# Gap between filled and empty levels and maximum atomic spin moment for a set of aluminium vacancies

The table lists the gap between filled and empty levels and maximum atomic spin moment of 17 aluminium vacancies. All values were calculated with r2SCAN in VASP. The geometries used here come from an earlier relaxation with PBEsol.

```
crystal,crystal structure,defect,gap between filled and empty levels (eV),max. spin moment of an atom (μB)
GaAlN2,R-3m,"Al vacancy, cell of 31 atoms",0.000,0.30
GaAl3N4,P-43m,"Al vacancy, cell of 31 atoms",0.753,0.47
Al3BN4,P-42m,"Al vacancy (site 2 of 2), +2.4% biaxial strain in the (001) plane, cell of 31 atoms",0.659,0.47
AlInO3,P6_3/mmc,"Al vacancy, cell of 29 atoms",0.000,0.55
Al2GaInO6,R3,"Al vacancy (site 2 of 2), cell of 39 atoms",0.000,0.42
AlBN2,P3m1,"Al vacancy, −1% biaxial strain in the (0001) plane, cell of 35 atoms",0.873,0.56
AlN,wurtzite,"Al vacancy, cell of 35 atoms",0.569,0.46
Al5BN6,R3,"Al vacancy (site 2 of 3), cell of 47 atoms",1.086,0.50
LiAlH4,Cmm2,"Al vacancy, +0.75% biaxial strain in the (110) plane, cell of 47 atoms",2.723,0.26
Al4InSb5,R3m,"Al vacancy (site 3 of 4), cell of 29 atoms",0.000,0.12
Al3GaO6,R3,"Al vacancy (site 3 of 3), cell of 39 atoms",0.000,0.41
Al2CdS4,I-4,"Al vacancy (site 1 of 2), cell of 34 atoms",0.000,0.14
Al2GaN3,P3m1,"Al vacancy (site 1 of 2), cell of 23 atoms",0.476,0.54
Li2AlGaO4,C2/m,"Al vacancy, cell of 31 atoms",0.000,0.40
Al5GaN6,P31m,"Al vacancy (site 2 of 2), cell of 35 atoms",0.438,0.47
Al2CuO4,Imma,"Al vacancy (4-fold site), cell of 27 atoms",0.000,0.90
KAlSiO4,P6_3,"Al vacancy, cell of 41 atoms",0.000,0.54
```

In this set, the maximum atomic spin moment does not follow the gap between filled and empty levels in any clear way. The maximum atomic spin moment is largest for the Al vacancy in Al2CuO4, with 0.90 μB. It is smallest for the Al vacancy in Al4InSb5, with 0.12 μB.